The table lists the volume per atom and density of 9 crystals that contain magnesium, calculated with PBE in VASP 6.6.1.

<table>
<tr><th>crystal</th><th>volume per atom (Å³)</th><th>density (g/cm³)</th></tr>
<tr><td>NaMg2Si2 (P6/mmm)</td><td>25.7</td><td>1.6</td></tr>
<tr><td>Mg5Se (I4/mmm)</td><td>33.6</td><td>1.7</td></tr>
<tr><td>Mg7O (I-43m)</td><td>23.3</td><td>1.7</td></tr>
<tr><td>Mg7O (Fm-3m)</td><td>20.3</td><td>1.9</td></tr>
<tr><td>Mg2B3 (R-3m)</td><td>11.3</td><td>2.4</td></tr>
<tr><td>MgGe (rock salt)</td><td>21.9</td><td>3.7</td></tr>
<tr><td>MgZr2O3 (P4/mmm)</td><td>16.2</td><td>4.3</td></tr>
<tr><td>MgRh (CsCl type)</td><td>15.2</td><td>6.9</td></tr>
<tr><td>MgRe (Fd-3m)</td><td>15.6</td><td>11.2</td></tr>
</table>

Crystals with a higher density tend to have a smaller volume per atom, though not without exceptions. The tendency does not hold for MgZr2O3 compared with Mg2B3. With density values of 4.3 g/cm³ and 2.4 g/cm³, their volumes per atom are 16.2 Å³ and 11.3 Å³, so the volume per atom of MgZr2O3 is larger. Although more volume per atom is taken up in MgZr2O3, its density is higher than that of Mg2B3. The mean atomic mass is larger (42.46 u against 16.21 u), and since density is mass over volume per atom, this accounts for the difference.

Volumes calculated with PBE are usually slightly larger than measured ones. The densities are therefore slightly too low.